Each row is one of 8 crystals of space group C2/m that contain nitrogen. The band gap and shear modulus come from calculations with PBEsol. The program was the unnamed code.

\begin{tabular}{lrr}
\hline
crystal & band gap (eV) & shear modulus (GPa) \\
\hline
Y3Sc2GaN6 & 0.375 & 107.83 \\
ZrTi5N6 & 0.000 & 187.61 \\
Sc6GaN7 & 0.191 & 147.98 \\
TiMoN2 & 0.000 & 219.55 \\
Y3Sc2InN6 & 0.598 & 118.46 \\
YSc5N6 & 0.000 & 154.89 \\
WMo5N6 & 0.000 & 244.21 \\
Y3Sc2AlN6 & 0.177 & 124.62 \\
\hline
\end{tabular}

The series Y3Sc2AlN6 0.177 eV, Y3Sc2GaN6 0.375 eV, Y3Sc2InN6 0.598 eV changes one element at a time, down a single group. The band gap grows steadily along it. Compare the band gap with the shear modulus. In most cases the crystal whose band gap is larger has the lower shear modulus. Sc6GaN7 and Y3Sc2AlN6 break the pattern. With 0.191 eV against 0.177 eV, Sc6GaN7 has the larger band gap. Its shear modulus of 147.98 GPa is higher than the 124.62 GPa of Y3Sc2AlN6. 5 crystals in the table contain scandium. Their mean band gap is 0.268 eV. The rest average 0.000 eV.

Measured band gaps are usually larger than those calculated with PBEsol.